## Computed electron affinity, ionisation energy and band gap of selected films with (0001) faces

I calculated the electron affinity, ionisation energy and band gap for 12 films with (0001) faces with HSE06@PBE, using GPAW, and list the results below. All structures used here had first been relaxed with LDA.

```
crystal           crystal structure                     film  electron affinity (eV)  ionisation energy (eV)  band gap (eV)
Al2O3(0001)                    R-3c                    8.6 Å                   1.318                     7.7            6.4
LiNbO3(0001)                      –   9 Å, Li at the surface                   1.869                     7.9            6.0
SiSn(0001)                     R-3m         20.6 Å, H-capped                   3.638                     4.8            1.1
LiNb2HO6(0001)                    –    9 Å, H at the surface                   3.777                     9.1            5.3
GaInO3(0001)                    R-3                   14.0 Å                   3.854                     7.3            3.5
MgCd2Sn3O9(0001)                  –  15 Å, Mg at the surface                   4.054                     7.4            3.3
In2O3(0001)                    R-3c                    9.6 Å                   4.563                     7.6            3.0
Ag3AuS2(0001)                   R32                    8.2 Å                   4.671                     6.6            2.0
Ge3N4(0001)                  P6_3/m                    7.7 Å                   4.741                     6.8            2.0
ZnCd2Sn3O9(0001)                  –  15 Å, Zn at the surface                   4.997                     8.2            3.2
GeO2(0001)                   P3_221                    5.6 Å                   5.415                     9.3            3.9
In2S3(0001)                    R-3c                   11.6 Å                   5.664                     7.4            1.7
```

Crystals with a larger band gap mostly have a higher ionisation energy as well. Al2O3(0001) goes against this. Its band gap is larger than that of GeO2(0001) (6.4 eV against 3.9 eV), yet its ionisation energy is lower (7.7 eV against 9.3 eV). I see the same kind of exception when comparing GaInO3(0001) with In2O3(0001). The band gap of GaInO3(0001) is larger, 3.5 eV against 3.0 eV, yet the ionisation energy of GaInO3(0001) is lower, 7.3 eV against 7.6 eV for In2O3(0001). The band gap is largest for Al2O3(0001) and smallest for SiSn(0001). I find a mean band gap of 4.3 eV for the 8 crystals that contain oxygen and of 1.7 eV for the remainder.